Using UPET 0.3.1 at the PET-OMat-S level, we have calculated the elastic constant C44, elastic constant C33 and transverse speed of sound of 12 crystals of space group P-6. The results are collected in the table below.

| crystal | C44 (GPa) | C33 (GPa) | transverse speed of sound (km/s) |
|---|---|---|---|
| Ti3Si3N8 | 49 | 353.0 | 4.224 |
| ZrTa2Nb2WN6 | 172 | 570.0 | 3.849 |
| ZrWN2 | 154 | 562.2 | 3.696 |
| TaVCN | 138 | 607.0 | 3.632 |
| Mg5Co9P7 | 72 | 206.5 | 3.445 |
| ZrHf2W3N6 | 157 | 569.9 | 3.390 |
| HfCrN2 | 105 | 427.8 | 3.233 |
| Zr3Co3SiGe2 | 110 | 221.2 | 3.108 |
| Ti6FeTeS | 64 | 188.0 | 3.049 |
| Ca3Ag3As2P | 40 | 112.0 | 2.632 |
| CaMgGeSe3 | 12 | 94.7 | 1.969 |
| TiPt6Si2 | 73 | 209.6 | 1.669 |

On the whole, the data show a positive tendency, with a higher transverse speed of sound mostly found alongside a higher elastic constant C33. Comparing TaVCN with Ti3Si3N8 illustrates a departure from the trend. With an elastic constant C33 of 607.0 GPa against 353.0 GPa, TaVCN might be expected to follow the pattern, yet its transverse speed of sound of 3.632 km/s is lower than the 4.224 km/s found for Ti3Si3N8. Likewise, HfCrN2 exceeds Mg5Co9P7 in elastic constant C33, with a higher value of 427.8 GPa against 206.5 GPa, whilst its transverse speed of sound of 3.233 km/s is lower than the 3.445 km/s obtained for Mg5Co9P7. Values of the transverse speed of sound range from 1.669 km/s for TiPt6Si2 to 4.224 km/s for Ti3Si3N8.